Below are gap between filled and empty levels and maximum atomic spin moment of 17 point defects in crystals that contain barium. All values come from HSE06@PBE calculations run in GPAW 26.7.0. Geometries come from an earlier relaxation with PBEsol.

\begin{tabular}{lrrrr}
\hline
crystal & crystal structure & defect & gap between filled and empty levels (eV) & max. spin moment of an atom (μB) \\
\hline
Ba2BrClF2 & P4mm & F vacancy, cell of 23 atoms & 1.080 & 0.0 \\
BaPbF6 & R-3m & F interstitial, +1.6\% biaxial strain in the (0001) plane, cell of 25 atoms & 1.374 & 0.3 \\
BaB2S4 & Cc & B interstitial, cell of 29 atoms & 1.414 & 0.1 \\
BaZrB2O6 & R-3 & Nb-doped, cell of 40 atoms & 1.801 & 0.7 \\
Ba3Sr3P4O16 & C2/m & Cl-doped, cell of 26 atoms & 2.392 & 0.3 \\
BaF2 & fluorite & Li interstitial, cell of 25 atoms & 0.930 & 0.0 \\
BaSi6N8 & Imm2 & 12.5\% C & 1.455 & 0.2 \\
BaSrHf2O6 & Cmmm & 8.33\% N & 1.887 & 0.2 \\
Ba2MgB2O6 & R-3m & 12.5\% Si & 2.306 & 0.2 \\
BaPCl & Cc & 12.5\% S, −3\% biaxial strain in the (001) plane & 0.769 & 0.1 \\
Ba2SiO4 & Pnma & La-doped, cell of 28 atoms & 1.197 & 0.2 \\
BaBrF & P4/nmm & F vacancy, cell of 23 atoms & 1.091 & 0.0 \\
BaSe & rock salt & H interstitial, cell of 33 atoms & 1.112 & 0.1 \\
BaClF & P4/nmm & Cl vacancy, cell of 23 atoms & 1.096 & 0.0 \\
BaCl2 & Pnma & Cl vacancy (3-fold site), cell of 23 atoms & 0.907 & 0.0 \\
BaCSNCl & P2\_1/m & 12.5\% As & 1.903 & 0.2 \\
BaHCl & P4/nmm & H vacancy, cell of 23 atoms & 0.806 & 0.0 \\
\hline
\end{tabular}

The gap between filled and empty levels ranges from 0.769 eV for BaPCl with 12.5% S to 2.392 eV for Cl-doped Ba3Sr3P4O16. Crystals with a larger maximum atomic spin moment mostly have a larger gap between filled and empty levels. The comparison between BaPCl with 12.5% S and the F vacancy in BaBrF breaks the pattern. The maximum atomic spin moment is 0.1 μB for BaPCl with 12.5% S and 0.0 μB for the F vacancy in BaBrF, but the gap between filled and empty levels of BaPCl with 12.5% S, 0.769 eV, is smaller than the 1.091 eV found for the F vacancy in BaBrF. Mean gap between filled and empty levels: 1.917 eV for the 5 crystals that contain oxygen, 1.161 eV for the rest.